Calculations with PBE in CP2K 2026.2 give the band gap and formation energy of the 8 crystals that contain barium listed in the table below. The mean atomic mass needs no calculation of this kind, since the formula determines it. These calculations do not tell us whether every crystal listed can be made. Some of them have so far existed only on paper.

| crystal | structure | mean atomic mass (u) | band gap (eV) | formation energy (eV/atom) |
|---|---|---|---|---|
| BaAl4 | I4/mmm | 49.05 | 0.0 | −0.2580 |
| BaTi2SnS6 | P4/mmm | 54.41 | 0.0 | −1.1447 |
| BaSn2PbO6 | P4/nbm | 67.79 | 1.1 | −1.6674 |
| Ba3ZrPb2O9 | P4/mmm | 70.77 | 0.0 | −2.1861 |
| BaNb2Al2Pb3O12 | I4mm | 59.53 | 1.0 | −2.3056 |
| BaSrNb2O6 | Fm-3m | 50.68 | 0.0 | −2.8193 |
| BaCaTi2O6 | P-6m2 | 36.91 | 1.6 | −2.8606 |
| BaMgTi2O6 | Pmm2 | 35.34 | 2.6 | −2.9177 |

- The formation energy tends to run against the band gap. Crystals whose band gap is larger mostly show a lower formation energy, though not in every case.
- Exceptions exist, and BaSn2PbO6 and BaSrNb2O6 provide one. Although BaSn2PbO6 has the larger band gap of the two, 1.1 eV against 0.0 eV, its formation energy of −1.6674 eV/atom is higher than that of BaSrNb2O6, −2.8193 eV/atom.
- Taking the 3 crystals that contain titanium on their own, we find a mean band gap of 1.4 eV. For the remaining crystals the mean is 0.4 eV.